The table lists the band gap and ionisation energy of 9 films that contain sulfur. All values were calculated with r2SCAN in the unnamed plane-wave code. Relaxed structures were taken from prior PBE calculations.

| crystal | crystal structure | film | band gap (eV) | ionisation energy (eV) |
|---|---|---|---|---|
| CdS(10-10) | wurtzite | 7.3 Å | 1.99 | 6.21 |
| Pb4TeSeS2(11-20) | R3m | 11.0 Å | 1.00 | 4.80 |
| Pb6Te2SeS3(100) | C2/m | 19.8 Å | 0.76 | 4.72 |
| Pb3Se2S(001) | Immm | 19.6 Å | 0.57 | 4.66 |
| Mg2Zn3SnSe3S3(10-10) | P31m | 12.1 Å | 1.86 | 5.18 |
| ZnS(10-10) | P6_3mc | 6.7 Å | 2.60 | 6.19 |
| Cd4SeS3(11-20) | P3m1 | 10.6 Å | 1.96 | 6.20 |
| MgZn3Se2S2(11-20) | P3m1 | 10.0 Å | 2.69 | 6.15 |
| NaNdS2(11-20) | R-3m | 4.1 Å | 1.65 | 5.22 |

The band gap ranged from 0.57 eV for Pb3Se2S(001) to 2.69 eV for MgZn3Se2S2(11-20). A larger band gap tended to go with a higher ionisation energy in this table. MgZn3Se2S2(11-20) and CdS(10-10) did not fit this. The band gap of MgZn3Se2S2(11-20) was larger (2.69 eV against 1.99 eV), but its ionisation energy, 6.15 eV, was lower than the 6.21 eV of CdS(10-10). Averaged over the 3 crystals that contain lead, the band gap was 0.78 eV. For the remaining crystals the mean was 2.12 eV.